Listed below are Young's modulus, elastic constant C12 and band gap for 8 crystals of space group P-4m2. None of the values is measured, since all come from RPBE calculations in SIESTA.

| crystal | Young's modulus (GPa) | C12 (GPa) | band gap (eV) |
|---|---|---|---|
| SiGe2Sn | 90 | 18 | 0.0 |
| Al2SbAs | 83 | 18 | 0.8 |
| Zn2SeS | 64 | 30 | 1.7 |
| Ge2SnPb | 54 | 15 | 0.0 |
| Mg2SeS | 52 | 24 | 2.9 |
| Hg4TeS3 | 44 | 33 | 0.0 |
| Cd2SeS | 44 | 29 | 0.9 |
| NbGe2Sn | 18 | 47 | 0.0 |

The Young's modulus varies without a clear dependence on the band gap. Averaged over the 3 crystals that contain selenium, the band gap is 1.8 eV. For the rest of the table the mean is 0.2 eV.